Table of Fermi velocity, density of states near the Fermi level and volume per atom for crystals of two elements

The table lists the Fermi velocity, density of states near the Fermi level and volume per atom of 21 crystals of two elements, calculated with optB88-vdW in CP2K 2026.2.

| crystal | mean Fermi velocity (×10⁵ m/s) | DOS within 0.2 eV of the Fermi level (states/eV per atom) | volume per atom (Å³) |
|---|---|---|---|
| ZrIr3 (Cu3Au type) | 5.01 | 0.724 | 15.748 |
| ScAl (CsCl type) | 4.38 | 0.423 | 19.185 |
| ScAg (CsCl type) | 4.09 | 0.879 | 20.225 |
| NbN (zinc blende) | 3.59 | 0.716 | 13.676 |
| AgPt2 (I4/mmm) | 3.19 | 1.238 | 16.453 |
| VS (WC type) | 3.32 | 0.786 | 13.380 |
| YMg (CsCl type) | 3.11 | 1.284 | 27.577 |
| ReO3 (ReO3 type) | 8.56 | 0.222 | 13.301 |
| RuMo (P-3m1) | 4.29 | 0.943 | 15.073 |
| TaPd3 (I4/mmm) | 5.14 | 0.382 | 15.529 |
| AuCl (I4/mmm) | 5.58 | 0.355 | 21.846 |
| NbRu3 (Cu3Au type) | 4.83 | 1.151 | 14.959 |
| AuSi (NiAs type) | 8.98 | 0.374 | 18.628 |
| LaBi (rock salt) | 6.04 | 0.150 | 37.238 |
| GaP (NiAs type) | 7.26 | 0.411 | 17.869 |
| TaC (zinc blende) | 6.91 | 0.358 | 14.013 |
| ScAl3 (Cu3Au type) | 7.42 | 0.320 | 17.316 |
| Hf2Au (I4/mmm) | 4.79 | 0.369 | 20.447 |
| GaRh (CsCl type) | 4.51 | 0.423 | 14.200 |
| TcN (NiAs type) | 5.33 | 0.651 | 9.791 |
| NaPb (CsCl type) | 10.94 | 0.456 | 28.933 |

LaBi has the largest volume per atom in the table (37.238 Å³), and TcN has the smallest (9.791 Å³). No clear trend links density of states near the Fermi level and volume per atom across these crystals.